For 21 crystals of four elements, the mean nearest-neighbour distance, elastic constant C44 and transverse speed of sound given below were calculated with PET-OMat-S using UPET 0.3.1.

| crystal | structure | mean nearest-neighbour distance (Å) | C44 (GPa) | transverse speed of sound (km/s) |
|---|---|---|---|---|
| CdHg6Te4Se3 | R3m | 2.787 | 12.25 | 1.39 |
| CoCuTeSe | R3m | 2.521 | 18.90 | 1.62 |
| ZnInAsTe | R3m | 2.575 | 19.67 | 2.08 |
| HfTiNb2C4 | R3m | 2.238 | 186.48 | 4.48 |
| NaLaW2Se8 | I-4 | 2.475 | 8.26 | 1.27 |
| AlFe2Co4Ge | P4/nmm | 2.464 | 122.21 | 3.21 |
| Al2CuAsSe2 | I-4m2 | 2.444 | 41.89 | 2.73 |
| GaB5As3P3 | P3m1 | 2.054 | 74.48 | 4.48 |
| Cd5TeSe2S2 | I-4m2 | 2.656 | 21.95 | 1.75 |
| TiAlInCu | P4mm | 2.688 | 63.86 | 2.83 |
| La2TiRuO6 | R-3 | 2.074 | 74.50 | 2.95 |
| Al3NiCuIr | P4mm | 2.550 | 106.48 | 3.01 |
| NiAuSnBi | P3m1 | 2.676 | 30.36 | 1.56 |
| NiPd2RuGe2 | P-4m2 | 2.448 | 26.65 | 1.96 |
| Ba2TaRuO6 | Fm-3m | 2.196 | 76.12 | 3.17 |
| TiAl2Co4W | P4/mmm | 2.539 | 104.01 | 3.18 |
| LiNdMgHg | F-43m | 3.159 | 16.64 | 1.22 |
| Cs2NaInF6 | Fm-3m | 2.369 | 19.94 | 1.92 |
| RbNdMgHg | F-43m | 3.515 | 12.32 | 1.30 |
| MnNiC2O6 | R-3 | 1.471 | 43.67 | 3.70 |
| AlB2AsP2 | I-4m2 | 2.097 | 96.28 | 4.94 |

A higher elastic constant C44 tends to go with a higher transverse speed of sound. The tendency does not hold for Al3NiCuIr and GaB5As3P3: the elastic constant C44 of Al3NiCuIr is higher (106.48 GPa against 74.48 GPa), while its transverse speed of sound is lower (3.01 km/s against 4.48 km/s). Crystals that contain titanium, 4 in number, average an elastic constant C44 of 107.21 GPa, the others 44.00 GPa. Among these crystals the elastic constant C44 is highest for HfTiNb2C4 (186.48 GPa) and lowest for NaLaW2Se8 (8.26 GPa).

Calculations of this kind do not show whether all of these crystals can be made, and some exist only on paper.